So what's in the table: 18 crystals that contain arsenic, with longitudinal speed of sound, Poisson's ratio, transverse speed of sound and band gap for each, worked out using PBEsol in GPAW.

| crystal | longitudinal speed of sound (km/s) | Poisson's ratio | transverse speed of sound (km/s) | band gap (eV) |
|---|---|---|---|---|
| Ba2BiAsO6 (Fm-3m) | 5.54 | 0.2872 | 3.027 | 1.420 |
| Na3AsS4 (P-42_1c) | 3.70 | 0.3503 | 1.775 | 1.362 |
| K2Ca2BiAs (P4mm) | 3.16 | 0.2851 | 1.731 | 1.050 |
| Al3SbAs2 (Imm2) | 5.35 | 0.2711 | 2.998 | 0.967 |
| Li4Zn4AsP3 (P-43m) | 5.83 | 0.1981 | 3.579 | 0.891 |
| Ba3As2S8 (P-3m1) | 3.86 | 0.2971 | 2.074 | 0.820 |
| B3SbAs2 (I-4m2) | 6.98 | 0.1638 | 4.423 | 0.756 |
| Mg2Ge2SbAs2P (C2) | 4.63 | 0.3163 | 2.401 | 0.666 |
| Cs2AgAsBr6 (Fm-3m) | 3.06 | 0.3207 | 1.574 | 0.554 |
| BeGeAs2 (I-42d) | 5.48 | 0.2169 | 3.295 | 0.548 |
| Sc2AlGaAs4 (Amm2) | 4.26 | 0.4494 | 1.292 | 0.482 |
| Al3GaSb2As2 (Cmm2) | 4.95 | 0.2679 | 2.785 | 0.423 |
| TlAs (zinc blende) | 3.10 | 0.3114 | 1.624 | 0.000 |
| GaInAs2 (I-42d) | 4.43 | 0.2765 | 2.461 | 0.000 |
| In3Sb2As (Imm2) | 3.69 | 0.2948 | 1.992 | 0.000 |
| Y4As2Se3 (P-6m2) | 4.22 | 0.3308 | 2.124 | 0.000 |
| KSn2AsBr2 (P-6m2) | 3.20 | 0.3177 | 1.652 | 0.000 |
| HfMoAs4 (Cm) | 5.28 | 0.2302 | 3.125 | 0.000 |

The highest Poisson's ratio in the table belongs to Sc2AlGaAs4, at 0.4494, and the lowest to B3SbAs2, at 0.1638. Crystals with a higher transverse speed of sound mostly have a lower Poisson's ratio. Mg2Ge2SbAs2P and K2Ca2BiAs don't follow the trend. The transverse speed of sound of Mg2Ge2SbAs2P is 2.401 km/s, that of K2Ca2BiAs 1.731 km/s, yet Mg2Ge2SbAs2P has the higher Poisson's ratio: 0.3163 against 0.2851. Likewise, for Y4As2Se3 and TlAs the transverse speed of sound is higher for Y4As2Se3 (2.124 km/s vs. 1.624 km/s), while the Poisson's ratio of Y4As2Se3 is higher, 0.3308 against 0.3114.